# Electron affinity, ionisation energy and band gap of films with (11-20) faces

Values of electron affinity, ionisation energy and band gap for 10 films with (11-20) faces. They were calculated in GPAW 26.7.0 with PBE+D3(BJ). Relaxation of the structures was done earlier, with PBEsol.

```
crystal,crystal structure,film,electron affinity (eV),ionisation energy (eV),band gap (eV)
MgTe(11-20),wurtzite,11.4 Å,3.2,5.86,2.7
Cd2SeS(11-20),R3m,8.4 Å,4.2,5.86,1.6
RbKCl2(11-20),R-3m,9.0 Å,1.4,5.75,4.4
AlGaInP3(11-20),P3m1,7.9 Å,4.1,5.48,1.4
Ga2PN(11-20),P3m1,3.5 Å,3.1,5.38,2.3
AgInTe2(11-20),R3m,4.6 Å,3.7,5.30,1.6
InAuTe2(11-20),P3m1,9.1 Å,4.2,5.05,0.9
In3As2P(11-20),P3m1,8.5 Å,3.8,4.91,1.1
InBP2(11-20),R3m,5.4 Å,4.0,4.24,0.2
SrCaO2(11-20),P-6m2,6.8 Å,1.2,2.17,1.0
```

The band gap follows the ionisation energy in most cases. A higher ionisation energy tends to mean a larger band gap. Compare Cd2SeS(11-20) with RbKCl2(11-20). Cd2SeS(11-20) has the higher ionisation energy (5.86 eV against 5.75 eV), but its band gap is smaller (1.6 eV against 4.4 eV). The ionisation energy is almost equal for Cd2SeS(11-20) (5.86 eV) and RbKCl2(11-20) (5.75 eV). The band gap is not: 1.6 eV against 4.4 eV. RbKCl2(11-20) has the largest band gap in the table, 4.4 eV. InBP2(11-20) has the smallest band gap, 0.2 eV.